## Minimum direct gap and mean nearest-neighbour distance for a set of crystals of space group C2/m

The data cover 14 crystals of space group C2/m. For each one the table gives the minimum direct gap and mean nearest-neighbour distance. We calculated them with PBE+D3(BJ), using VASP.

```json
[
  {"crystal": "YCl3", "minimum direct gap (eV)": 4.62, "mean nearest-neighbour distance (Å)": 2.641},
  {"crystal": "NaInCl4", "minimum direct gap (eV)": 3.23, "mean nearest-neighbour distance (Å)": 2.566},
  {"crystal": "SrPbI2Br2", "minimum direct gap (eV)": 2.91, "mean nearest-neighbour distance (Å)": 3.119},
  {"crystal": "Zn3Bi2S2Cl8", "minimum direct gap (eV)": 2.81, "mean nearest-neighbour distance (Å)": 2.552},
  {"crystal": "YI3", "minimum direct gap (eV)": 2.49, "mean nearest-neighbour distance (Å)": 3.018},
  {"crystal": "Hg6Si2O7", "minimum direct gap (eV)": 1.56, "mean nearest-neighbour distance (Å)": 1.858},
  {"crystal": "V2O5", "minimum direct gap (eV)": 1.52, "mean nearest-neighbour distance (Å)": 1.809},
  {"crystal": "TaSbF8", "minimum direct gap (eV)": 1.24, "mean nearest-neighbour distance (Å)": 1.986},
  {"crystal": "Bi2S3", "minimum direct gap (eV)": 1.18, "mean nearest-neighbour distance (Å)": 2.680},
  {"crystal": "PtSn3S8", "minimum direct gap (eV)": 1.07, "mean nearest-neighbour distance (Å)": 2.502},
  {"crystal": "P2TeO8", "minimum direct gap (eV)": 1.05, "mean nearest-neighbour distance (Å)": 1.573},
  {"crystal": "ScAuBr4", "minimum direct gap (eV)": 0.77, "mean nearest-neighbour distance (Å)": 2.682},
  {"crystal": "InAuBr4", "minimum direct gap (eV)": 0.55, "mean nearest-neighbour distance (Å)": 2.723},
  {"crystal": "HfPtSe4", "minimum direct gap (eV)": 0.49, "mean nearest-neighbour distance (Å)": 2.575}
]
```

SrPbI2Br2 has the largest mean nearest-neighbour distance in the table, 3.119 Å. P2TeO8 has the smallest mean nearest-neighbour distance, 1.573 Å. In this table, the mean nearest-neighbour distance says little about the minimum direct gap. The mean nearest-neighbour distance is almost equal for Zn3Bi2S2Cl8 and HfPtSe4, at 2.552 Å and 2.575 Å. The minimum direct gap is not: 2.81 eV for Zn3Bi2S2Cl8, 0.49 eV for HfPtSe4.